**Crystals that contain molybdenum, calculated effective hole mass and band gap**

In the table below, 6 crystals that contain molybdenum are listed together with their effective hole mass and band gap, which were calculated with vdW-DF2 using SIESTA. The crystal structures had been relaxed with PBE+D3(BJ) before these calculations. The values of the mean atomic mass follow directly from the chemical formula and are not calculated results.

```
crystal           mean atomic mass (u)  hole mass (mₑ)  band gap (eV)
Mo2TeSe3 (Imm2)                   92.7             1.1           0.72
MoSeS (Cm)                        69.0             0.9           0.70
WMoTeS3 (Pmn2_1)                  83.9             0.9           0.66
WMo2S6 (Cm)                       63.1             0.8           0.83
W4MoS10 (Cm)                      76.8             0.6           0.88
WMoO4 (P-6m2)                     57.3             0.6           0.43
```

As a rule, the crystals with the higher mean atomic mass are also those with the larger effective hole mass. An exception is found in W4MoS10 and WMo2S6: W4MoS10 has the higher mean atomic mass of the two (76.8 u against 63.1 u), yet its effective hole mass is smaller than that of WMo2S6 (0.6 mₑ against 0.8 mₑ).